This table gives density and volume per atom for 11 crystals of space group C2/m that contain cobalt. None of these values are measured. They come from MEAM calculations carried out in LAMMPS. The mean atomic mass is included for reference. It is fixed by the formula, not computed.

| crystal | density (g/cm³) | volume per atom (Å³) | mean atomic mass (u) |
|---|---|---|---|
| CoNi6 | 8.904 | 11.0 | 58.73 |
| CoNi5 | 8.894 | 11.0 | 58.73 |
| FeCo2Ni2 | 8.618 | 11.2 | 58.22 |
| Co7Cu | 8.802 | 11.2 | 59.51 |
| FeCoNi | 8.480 | 11.3 | 57.82 |
| MnCo | 8.244 | 11.5 | 56.94 |
| Fe5Co2 | 8.165 | 11.5 | 56.73 |
| Fe4Co | 8.073 | 11.6 | 56.46 |
| CoCu | 8.739 | 11.6 | 61.24 |
| Co6Pd | 9.279 | 11.8 | 65.72 |
| Al8Co3 | 4.354 | 13.6 | 35.70 |

Co6Pd has the highest density in the table (9.279 g/cm³), and Al8Co3 the lowest (4.354 g/cm³). Crystals with a higher mean atomic mass mostly have a higher density as well, though this is a tendency and not a strict rule. The trend does not hold for CoCu and CoNi6. The mean atomic mass is 61.24 u for CoCu and 58.73 u for CoNi6, while the density is 8.739 g/cm³ and 8.904 g/cm³ respectively, so the density of CoCu is lower.